## Table of change in volume per atom, distance to the site's neighbours, substitution energy and gap between filled and empty levels for point defects in crystals that contain zirconium

The table lists change in volume per atom, distance to the site's neighbours, substitution energy and gap between filled and empty levels for 7 point defects in crystals that contain zirconium, calculated with PBEsol in the unnamed plane-wave code.

```
crystal    crystal structure                      defect  change in volume (%)  mean distance to neighbours (Å)  substitution energy (eV)  gap between filled and empty levels (eV)
ZrSe2                 P2_1/c   N-doped, cell of 24 atoms                  −3.2                            2.271                     1.275                                     0.000
ScZrAgSe4               Imma  Al-doped, cell of 28 atoms                  −1.0                            2.572                     2.478                                     0.041
ZrTiO4                  C2/m   V-doped, cell of 36 atoms                  −0.3                            1.914                     2.443                                     0.585
LiZrAlPd               F-43m  Hf-doped, cell of 32 atoms                  −0.2                            2.717                     0.138                                     0.866
ZrHfSi2O8              I-4m2  Ge-doped, cell of 48 atoms                   1.0                            1.738                     3.760                                     4.721
ZrO2                  Pca2_1   S-doped, cell of 24 atoms                   3.2                            2.431                     4.630                                     2.886
Ba4Zr3O10             I4/mmm   P-doped, cell of 34 atoms                   3.6                            2.644                     5.740                                     0.000
```

Change in volume per atom ranges from −3.2 % for N-doped ZrSe2 to 3.6 % for P-doped Ba4Zr3O10. In general, where the substitution energy is higher, the change in volume per atom is larger too. The tendency does not hold for Al-doped ScZrAgSe4 compared with Hf-doped LiZrAlPd. Although the substitution energy of Al-doped ScZrAgSe4 is higher (2.478 eV against 0.138 eV), its change in volume per atom, −1.0 %, is smaller than the −0.2 % of Hf-doped LiZrAlPd. Splitting the table into the 4 crystals that contain oxygen and the remainder gives mean changes in volume per atom of 1.9 % and −1.5 %, respectively.

Defect energies are for neutral defects and for atoms exchanged with the pure elements.